**Crystals of space group P6_3/mmc, calculated volume per atom and density**

The volume per atom and density below were calculated for 8 crystals of space group P6_3/mmc with PBEsol, using the unnamed code. Mean atomic masses are fixed by the formulas and need no calculation.

```
crystal,volume per atom (Å³),mean atomic mass (u),density (g/cm³)
H,16.1,1.01,0.1
Na,36.4,22.99,1.1
Ge,22.8,72.63,5.3
AlV4C3,10.2,33.35,5.4
Cr2AlC,10.8,35.75,5.5
Hf2CS,14.5,100.26,11.5
Pb,29.9,207.20,11.5
Au,17.0,196.97,19.2
```

Of all entries, Au has the highest density (19.2 g/cm³) and H the lowest (0.1 g/cm³). The mean atomic mass is mostly higher where the density is higher. Against this tendency, the density of AlV4C3 exceeds that of Ge (5.4 g/cm³ against 5.3 g/cm³), while its mean atomic mass is lower: 33.35 u against 72.63 u. Density is the mean atomic mass divided by the volume per atom. With mass in u and volume in Å³, multiplying by 1.6605 gives g/cm³.